Here we look at 15 crystals of space group P-42m. Their volume per atom and elastic constant C12, given in the table, come from calculations with PET-OMat-S carried out in UPET 0.3.1.

| crystal | volume per atom (Å³) | C12 (GPa) |
|---|---|---|
| ScAlGa2N4 | 12.20 | 128.7 |
| ScAl2GaN4 | 11.91 | 128.5 |
| Al5Ga2InN8 | 11.51 | 127.3 |
| ZnGa6SiN8 | 11.49 | 125.5 |
| Mn4H5 | 7.61 | 86.9 |
| B4As2PN | 11.24 | 79.7 |
| Al5In3Au4 | 20.67 | 70.9 |
| B4SbAs2P | 14.43 | 64.1 |
| Si14GeSn | 21.39 | 52.7 |
| Zn2CdHgS4 | 23.18 | 48.8 |
| Al4SbAs2P | 24.40 | 46.9 |
| Ga2FeS4 | 21.18 | 44.4 |
| Ga4SbAs2P | 24.55 | 38.4 |
| In4SbAs2P | 30.50 | 35.4 |
| ZnIn2S4 | 24.75 | 31.8 |

There is a general tendency for the elastic constant C12 to be lower in crystals whose volume per atom is larger, even if not every pair follows it. One exception is ScAlGa2N4 compared with Mn4H5. Its volume per atom of 12.20 Å³ exceeds the 7.61 Å³ of Mn4H5, while its elastic constant C12 of 128.7 GPa is higher than the 86.9 GPa of Mn4H5. The elastic constant C12 ranges from 31.8 GPa for ZnIn2S4 up to 128.7 GPa for ScAlGa2N4.